### Hafnium-doped crystals: change in volume per atom, maximum gap near the Fermi level and distance to the site's neighbours

For 14 hafnium-doped crystals, we calculated the change in volume per atom, maximum gap near the Fermi level and distance to the site's neighbours. The calculations used PBEsol and were carried out in the unnamed plane-wave code.

| crystal | crystal structure | defect | change in volume (%) | max. gap near the Fermi level (eV) | mean distance to neighbours (Å) |
|---|---|---|---|---|---|
| NbN | I4_1md | Hf-doped, cell of 36 atoms | 0.387 | 0.270 | 2.245 |
| Bi2Sb4Te7Se2 | P1 | Hf-doped, cell of 30 atoms | -0.667 | 0.333 | 2.833 |
| SrAgBiSe3 | P2_1/m | Hf-doped, cell of 24 atoms | -3.029 | 1.137 | 2.717 |
| WSnO5 | Cm | Hf-doped, cell of 42 atoms | 0.070 | 2.105 | 2.050 |
| TaNbO5 | P2/m | Hf-doped, cell of 28 atoms | 1.246 | 2.113 | 2.065 |
| CuScO2 | P6_3/mmc | Hf-doped, cell of 32 atoms | 0.626 | 2.173 | 2.096 |
| La2SeO2 | P-3m1 | Hf-doped, cell of 30 atoms | -2.247 | 2.201 | 2.072 |
| YCuO2 | R-3m | Hf-doped, cell of 28 atoms | -1.877 | 2.485 | 2.107 |
| ScAl2GaN4 | Pm | Hf-doped, +3% biaxial strain in the (010) plane, cell of 32 atoms | 0.211 | 2.645 | 2.066 |
| ScVO4 | I4_1/amd | Hf-doped, cell of 48 atoms | 1.995 | 2.675 | 1.926 |
| SrZrTeO6 | P312 | Hf-doped, cell of 54 atoms | -0.098 | 2.733 | 2.086 |
| ZnWO4 | P2/c | Hf-doped, cell of 24 atoms | 1.011 | 3.005 | 2.086 |
| LuTa2InO8 | P2 | Hf-doped, cell of 48 atoms | -0.238 | 3.521 | 2.102 |
| ZrSiO4 | I4_1/amd | Hf-doped, cell of 48 atoms | -0.151 | 4.705 | 2.187 |

The distance to the site's neighbours and the maximum gap near the Fermi level do not follow each other in any obvious way. At the top of the maximum gap near the Fermi level scale sits Hf-doped ZrSiO4, with 4.705 eV. At the bottom sits Hf-doped NbN, with 0.270 eV. Split the table in two. The 10 crystals that contain oxygen average 2.772 eV in maximum gap near the Fermi level, and the remaining ones average 1.096 eV.